The table below lists the mean nearest-neighbour distance and electron affinity of 11 films that contain sulfur, calculated with PBEsol in the unnamed plane-wave code.

```
crystal,crystal structure,film,mean nearest-neighbour distance (Å),electron affinity (eV)
SrSnS2(010),P2_1/c,17.5 Å,2.69,2.509
Mg5Se2S3(010),Cm,6.1 Å,2.42,3.185
ScInS2(11-20),P6_3/mmc,3.7 Å,2.56,3.485
Pb2SeS(110),P4mm,18.4 Å,2.82,3.669
KAgSb2S4(100),C2,17.1 Å,2.51,3.747
InTlS2(100),I4/mcm,3.9 Å,2.66,4.154
ZrSO(100),P4/nmm,10.7 Å,2.29,4.446
AgSbS(100),Pnma,18.5 Å,2.45,4.501
TaInSe2S2(001),P2_1/c,9.5 Å,2.44,4.663
GaInS3(11-20),R3c,12.7 Å,2.29,5.178
Zr3S2O4(100),–,"8 Å, S at the surface",2.12,5.247
```

The largest electron affinity in the table is that of Zr3S2O4(100), at 5.247 eV, whereas SrSnS2(010), at 2.509 eV, has the smallest. The data indicate an inverse tendency: where the electron affinity is larger, the mean nearest-neighbour distance is mostly smaller. Not all crystals follow this pattern. The electron affinity is larger for InTlS2(100) (4.154 eV) than for Mg5Se2S3(010) (3.185 eV), whereas the mean nearest-neighbour distance of InTlS2(100) (2.66 Å) is larger than that of Mg5Se2S3(010) (2.42 Å).